# Crystals of space group P-4m2: elastic constant C13, Young's modulus and heat capacity at 300 K

This table lists the elastic constant C13, Young's modulus and heat capacity at 300 K of 8 crystals of space group P-4m2, which I calculated with PBEsol in VASP.

| crystal | C13 (GPa) | Young's modulus (GPa) | isobaric heat capacity at 300 K (J/(K·mol of atoms)) |
|---|---|---|---|
| MgZnO2 | 118.87 | 114.57 | 19.21 |
| GaAlN2 | 152.83 | 282.22 | 16.56 |
| Ga2PN | 88.12 | 167.28 | 20.61 |
| GaAlAs2 | 51.96 | 103.37 | 22.72 |
| Si5Ge3 | 55.08 | 142.78 | 21.21 |
| Ga3AlAs4 | 50.90 | 105.61 | 23.04 |
| GaAlP2 | 63.11 | 123.84 | 21.27 |
| GaAlSb2 | 38.94 | 75.69 | 23.35 |

As a rule, the heat capacity at 300 K is lower where the elastic constant C13 is higher, though not in every case. GaAlP2 has a higher elastic constant C13 than Si5Ge3 (63.11 GPa against 55.08 GPa), yet its heat capacity at 300 K is higher (21.27 J/(K·mol of atoms) against 21.21 J/(K·mol of atoms)). Of all the crystals here, GaAlSb2 has the highest heat capacity at 300 K (23.35 J/(K·mol of atoms)) and GaAlN2 the lowest heat capacity at 300 K (16.56 J/(K·mol of atoms)).